In the table, 10 crystals that contain tellurium appear with their shear modulus and minimum direct gap. Each value was calculated with PBE+D3(BJ) in GPAW 26.7.0.

```
crystal      structure  shear modulus (GPa)  minimum direct gap (eV)
W2TeS3          Pmc2_1                 45.7                     1.22
Mo4TeSe7            Pm                 41.0                     0.96
MoTeSe              Pm                 35.1                     1.07
Li5GaTeN2       P4/mmm                 24.0                     0.68
Ga4Te3S           P3m1                 17.6                     0.49
Al2TeSe          P-6m2                 17.3                     1.23
LaGaTe3           P3m1                 13.7                     0.32
CdTe          wurtzite                 12.5                     0.79
MgTe       zinc blende                 11.5                     2.56
LaInTe3           P3m1                 10.9                     0.70
```

We found no clear connection between shear modulus and minimum direct gap among these crystals. The minimum direct gap was largest for MgTe and smallest for LaGaTe3, with values of 2.56 eV and 0.32 eV.